We calculated the formation energy and lattice parameter a of 15 crystals with the spinel structure with r2SCAN in VASP, and the table collects the results.

| crystal | formation energy (eV/atom) | a (Å) |
|---|---|---|
| Mg2SiO4 | -3.0795 | 8.0520 |
| Al2CoO4 | -2.7834 | 8.0888 |
| Mg2GeO4 | -2.6220 | 8.2422 |
| MgGa2O4 | -2.4117 | 8.3508 |
| CaCo2O4 | -1.8361 | 8.4350 |
| Ga2CdO4 | -1.8833 | 8.6402 |
| In2NiO4 | -1.4623 | 8.9197 |
| Co2NiS4 | -0.5618 | 9.2935 |
| CuRh2S4 | -0.5847 | 9.8047 |
| CaCo2S4 | -0.8172 | 10.1073 |
| Al2CdS4 | -1.1424 | 10.2980 |
| Co2NiTe4 | -0.2077 | 10.5397 |
| ZnIn2S4 | -0.8282 | 10.6415 |
| CaCo2Se4 | -0.6456 | 10.6455 |
| Sc2ZnSe4 | -1.6422 | 11.0093 |

Comparing any two crystals, the one with the higher formation energy usually has the larger lattice parameter a too. For Co2NiS4 and Sc2ZnSe4, the formation energy is -0.5618 eV/atom and -1.6422 eV/atom, and the lattice parameter a is 9.2935 Å and 11.0093 Å. Here the crystal with the higher formation energy has the smaller lattice parameter a, against the tendency. The formation energy ranges from -3.0795 eV/atom for Mg2SiO4 to -0.2077 eV/atom for Co2NiTe4. Replacing one element by the next one down its group raises the formation energy each time: CaCo2O4 -1.8361 eV/atom, CaCo2S4 -0.8172 eV/atom, CaCo2Se4 -0.6456 eV/atom. A mean formation energy of -2.7044 eV/atom holds for the 3 crystals that contain magnesium, against -1.1996 eV/atom for the rest.